The table lists the substitution energy, distance to the site's neighbours and change in volume per atom of 7 arsenic-doped crystals. All values were calculated with PET-OMAD-S in UPET 0.3.1.

| crystal | crystal structure | defect | substitution energy (eV) | mean distance to neighbours (Å) | change in volume (%) |
|---|---|---|---|---|---|
| Ti3SiC2 | P6_3/mmc | As-doped, cell of 48 atoms | -0.357 | 2.671 | 0.2 |
| Ge3Sn5 | P-43m | As-doped, cell of 32 atoms | -0.048 | 2.716 | 0.4 |
| SiGe7 | R3m | As-doped, cell of 32 atoms | 0.392 | 2.504 | 0.5 |
| Hf3Rh3Si2Ge | P-6 | As-doped, cell of 27 atoms | 0.682 | 2.620 | 0.7 |
| Mo3Si5Ge | Fmm2 | As-doped, cell of 27 atoms | 0.860 | 2.652 | 0.8 |
| CoNi2Si6 | Immm | As-doped, cell of 36 atoms | 1.109 | 2.365 | 1.1 |
| TiN | rock salt | As-doped, cell of 32 atoms | 5.566 | 2.337 | 5.0 |

The distance to the site's neighbours ranges from 2.337 Å for As-doped TiN to 2.716 Å for As-doped Ge3Sn5. Crystals with a higher substitution energy mostly have a smaller distance to the site's neighbours. As-doped Mo3Si5Ge and As-doped SiGe7 go against this trend. As-doped Mo3Si5Ge has the higher substitution energy of the two, 0.860 eV against 0.392 eV. Yet its distance to the site's neighbours is larger: 2.652 Å against 2.504 Å.

The defect energies assume neutral defects. Atoms are exchanged with the pure elements.